Calculated change in volume per atom and distance to the site's neighbours for point defects in crystals that contain cobalt

Below are 10 point defects in crystals that contain cobalt. For each one, the table shows the change in volume per atom and distance to the site's neighbours that come out of our LDA calculations in VASP 6.6.1.

| crystal | crystal structure | defect | change in volume (%) | mean distance to neighbours (Å) |
|---|---|---|---|---|
| HfMnCoNi | F-43m | 25% Fe | −0.050 | 2.5480 |
| TiTaCo6 | P4/mmm | Zr-doped, cell of 32 atoms | 0.722 | 2.5504 |
| Co3Ni3Pt2 | P-4m2 | 16.7% Cu, +0.8% biaxial strain in the (001) plane | 0.307 | 2.5528 |
| InCoCuAu | F-43m | 25% Al | −1.250 | 2.5157 |
| Co3NiSi8 | Pm-3m | Sb-doped, cell of 24 atoms | 3.370 | 2.3947 |
| Al2CoCu | Cmmm | Au-doped, cell of 36 atoms | 1.696 | 2.5168 |
| Co2C | Pnnm | 25% P | 5.443 | 2.1665 |
| Ti4Co7Ge6 | Im-3m | 14.3% Ru | 2.607 | 2.4151 |
| CoNi3Si8 | Pmmm | Zn-doped, cell of 24 atoms | 3.749 | 2.4374 |
| Co2Pd | CdI2 type | Fe-doped, cell of 27 atoms | 0.148 | 2.5361 |

If we scan the change in volume per atom column, Co2C with 25% P comes out on top and InCoCuAu with 25% Al ends up at the bottom. Change in volume per atom and distance to the site's neighbours tend to pull in opposite directions here: a larger change in volume per atom usually comes with a smaller distance to the site's neighbours. Take Zr-doped TiTaCo6 and InCoCuAu with 25% Al. The change in volume per atom of Zr-doped TiTaCo6 is larger, 0.722 % against −1.250 %, but its distance to the site's neighbours, 2.5504 Å, is larger than that of InCoCuAu with 25% Al, 2.5157 Å.